The maximum atomic spin moment and maximum gap near the Fermi level of point defects in crystals that contain selenium

The table covers 12 point defects in crystals that contain selenium. Its columns give the maximum atomic spin moment and maximum gap near the Fermi level, as calculated with HSE06 in VASP 6.6.1. The geometries come from an earlier relaxation with r2SCAN.

| crystal | crystal structure | defect | max. spin moment of an atom (μB) | max. gap near the Fermi level (eV) |
|---|---|---|---|---|
| GaIn5Se6 | – | Ga-on-Se antisite (site 5 of 6), sheet, cell of 36 atoms | 0.2 | 0.7 |
| Ag3SeNO3 | R3c | Br-doped, cell of 32 atoms | 0.2 | 1.4 |
| Mg3SeS2 | P3m1 | Bi-doped, cell of 24 atoms | 0.4 | 1.3 |
| KFeSe2 | C2/c | Mn-doped, cell of 32 atoms | 3.8 | 1.2 |
| Cd3Se2S | Cm | Cd vacancy (site 4 of 6), cell of 35 atoms | 0.3 | 1.3 |
| Cu2ZnSnSe4 | I-4 | Ni-doped, cell of 32 atoms | 0.9 | 0.6 |
| GaCuSe2 | I-42d | W-doped, cell of 32 atoms | 0.7 | 0.6 |
| MnGa2Se4 | I-4 | 10% Ge | 4.5 | 1.1 |
| MgCdSe2 | P3m1 | H interstitial, cell of 37 atoms | 0.2 | 1.6 |
| Cs2Se | Pnma | Cs vacancy (4-fold site), cell of 23 atoms | 0.1 | 2.5 |
| GaSe | – | Ga vacancy, sheet, cell of 35 atoms | 0.0 | 1.4 |
| Ga2Se3 | Cc | Hg-doped, cell of 50 atoms | 0.3 | 1.5 |

Crystals with a larger maximum atomic spin moment mostly have a smaller maximum gap near the Fermi level. Bi-doped Mg3SeS2 and the Ga-on-Se antisite in GaIn5Se6 are an exception. Bi-doped Mg3SeS2 has the larger maximum atomic spin moment (0.4 μB against 0.2 μB). Yet its maximum gap near the Fermi level is larger, at 1.3 eV against 0.7 eV.